For 10 crystals of four elements, the band gap and effective hole mass below were calculated with vdW-DF-cx in SIESTA. All calculations use structures relaxed earlier with r2SCAN. No calculation enters the mean atomic mass, which follows from the formula.

```
crystal            mean atomic mass (u)  band gap (eV)  hole mass (mₑ)
CsInMoS4 (F-43m)                  67.42          1.021           0.988
CsLiMoS4 (F-43m)                  52.01          1.534           1.264
LaLu2YO6 (P4/mmm)                 67.38          1.146           0.799
SrGeH2O4 (I-42d)                  28.28          4.316           2.774
YGe3H3O6 (R3m)                    31.22          2.110           2.718
CaGeH2O4 (I-42d)                  22.34          4.385           2.658
GePbH2O4 (I-42d)                  43.23          3.896           1.967
Sc2PbB2S7 (R32)                   45.26          2.139           1.341
LuGe3H3O6 (R3m)                   37.84          2.091           3.137
ScAu2BiO4 (P-3m1)                 88.98          1.143           1.351
```

Crystals with a higher mean atomic mass mostly have a smaller effective hole mass. Compare LuGe3H3O6 and CaGeH2O4: the mean atomic mass is 37.84 u against 22.34 u, the effective hole mass 3.137 mₑ against 2.658 mₑ, so LuGe3H3O6 combines a higher mean atomic mass with an effective hole mass that is larger. Mean effective hole mass: 2.651 mₑ for the 5 crystals that contain germanium, 1.149 mₑ for the rest. Some of these crystals exist only on paper, and calculations of this kind cannot show whether all of them can be made.